7 point defects in crystals that contain selenium listed. Their maximum gap near the Fermi level, defect formation energy, outward shift of the neighbours and maximum shift of a host atom were calculated with PBE+D3(BJ), run in VASP.

| crystal | crystal structure | defect | max. gap near the Fermi level (eV) | defect formation energy (eV) | mean outward shift of neighbours (Å) | max. shift of a host atom (Å) |
|---|---|---|---|---|---|---|
| BiSeI | Pnma | I-on-Se antisite, cell of 24 atoms | 1.385 | 0.7 | 0.2 | 0.37 |
| Al4SeS3 | P3m1 | S vacancy (site 2 of 3), cell of 31 atoms | 0.872 | 3.8 | -0.2 | 0.21 |
| W4TeSe7 | P3m1 | Se vacancy (site 2 of 7), cell of 35 atoms | 0.549 | 3.1 | -0.1 | 0.14 |
| Bi2Sb2Te3Se3 | R3m | Bi-on-Sb antisite (site 1 of 2), cell of 30 atoms | 0.243 | -0.3 | 0.1 | 0.07 |
| Al4TeSe2S | P3m1 | Se-on-S antisite, cell of 32 atoms | 0.586 | 0.4 | 0.1 | 0.07 |
| WSeS | P-6m2 | Se-on-S antisite, cell of 24 atoms | 0.835 | 0.5 | 0.0 | 0.03 |
| WMoSe2S2 | Cm | W-on-Mo antisite (next to 5 S and 1 Se), cell of 24 atoms | 0.737 | 0.2 | 0.0 | 0.01 |

Sorting by defect formation energy roughly sorts by maximum shift of a host atom too. A higher defect formation energy mostly goes with a larger maximum shift of a host atom. The Se-on-S antisite in WSeS is an exception with respect to the Bi-on-Sb antisite in Bi2Sb2Te3Se3. Its defect formation energy is higher (0.5 eV against -0.3 eV), but its maximum shift of a host atom is smaller (0.03 Å against 0.07 Å). Largest value of defect formation energy is for the S vacancy in Al4SeS3 (3.8 eV). Smallest is for the Bi-on-Sb antisite in Bi2Sb2Te3Se3 (-0.3 eV).

Only neutral defects are considered. Atoms are exchanged with the pure elements.